Calculated band gaps of crystals of space group P3m1

Consider the 8 crystals of space group P3m1 in the table below, whose band gaps have been obtained from LDA calculations run in Elk 10.4.9. Before these calculations, the structures were relaxed with PBE, a different method. Only the mean atomic mass does not stem from the calculations, since the formula already determines it.

| crystal | band gap (eV) | mean atomic mass (u) |
|---|---|---|
| In2AsP | 0.0 | 84 |
| AlGa5Sb6 | 0.0 | 92 |
| GaInP2 | 0.3 | 62 |
| Ga2AsP | 0.5 | 61 |
| MgCdO2 | 0.7 | 42 |
| GaAlP2 | 1.4 | 40 |
| Al2AsP | 1.6 | 40 |
| SiC | 1.7 | 20 |

The series Al2AsP 1.6 eV, Ga2AsP 0.5 eV, In2AsP 0.0 eV replaces a single element by the next one down its group, and each step lowers the band gap. The band gap and the mean atomic mass tend to move in opposite directions: where the band gap is larger, the mean atomic mass is usually lower.